With SevenNet-l3i5 in SevenNet, we calculate the Debye temperature, longitudinal speed of sound and bulk modulus of 6 crystals that contain niobium and list them below.

\begin{tabular}{lrrrr}
\hline
crystal & structure & elastic Debye temperature (K) & longitudinal speed of sound (km/s) & bulk modulus (GPa) \\
\hline
TaNbC2 & C2/m & 569 & 6.952 & 310.9 \\
ZrTa2NbN4 & Cmmm & 361 & 5.923 & 307.2 \\
Hf3NbO8 & Amm2 & 306 & 4.856 & 167.0 \\
NbVMo & I4mm & 249 & 5.154 & 186.4 \\
NbMo3 & Fm-3m & 248 & 5.438 & 238.7 \\
Ta3NbIr4 & I4/mmm & 245 & 4.443 & 274.5 \\
\hline
\end{tabular}

We find the highest bulk modulus for TaNbC2, at 310.9 GPa, and the lowest bulk modulus for Hf3NbO8, at 167.0 GPa. Crystals with a higher bulk modulus mostly have a higher longitudinal speed of sound as well. Compare Ta3NbIr4 and NbVMo. The bulk modulus of Ta3NbIr4 is higher, 274.5 GPa against 186.4 GPa, but its longitudinal speed of sound is lower: 4.443 km/s against 5.154 km/s.